### Table of Fermi velocity and density of states near the Fermi level for crystals of four elements

This entry collects Fermi velocity and density of states near the Fermi level for 9 crystals of four elements. The values come from r2SCAN calculations carried out in VASP. Structural relaxation was carried out separately, with PBE, before these values were calculated. No calculation is needed for the mean atomic mass, which is determined by the formula.

```
crystal   structure  mean Fermi velocity (×10⁵ m/s)  mean atomic mass (u)  DOS within 0.2 eV of the Fermi level (states/eV per atom)
TiTaCN          R3m                            6.78                    64                                                       0.33
InBSbN           Cm                            5.82                    65                                                       0.40
InBSbAs        Pmm2                            6.95                    81                                                       0.46
AlAgRhRu      F-43m                            3.05                    85                                                       1.14
MnCoNiPt       Pmmm                            5.04                    92                                                       0.55
TaGeSnC        Pmm2                            5.00                    96                                                       0.52
TaCoRhIr       Pmmm                            4.37                   134                                                       0.52
SnPbBiP         R3m                            7.41                   141                                                       0.39
HgSnBiAs        R3m                            4.60                   151                                                       0.40
```

In terms of density of states near the Fermi level, AlAgRhRu comes top with 1.14 states/eV per atom and TiTaCN bottom with 0.33 states/eV per atom. Crystals with a higher density of states near the Fermi level generally have a lower Fermi velocity, though not without exception. The tendency does not hold for MnCoNiPt and HgSnBiAs. Although MnCoNiPt has a higher density of states near the Fermi level (0.55 states/eV per atom, against 0.40 states/eV per atom for HgSnBiAs), its Fermi velocity of 5.04 ×10⁵ m/s is higher than the 4.60 ×10⁵ m/s of HgSnBiAs.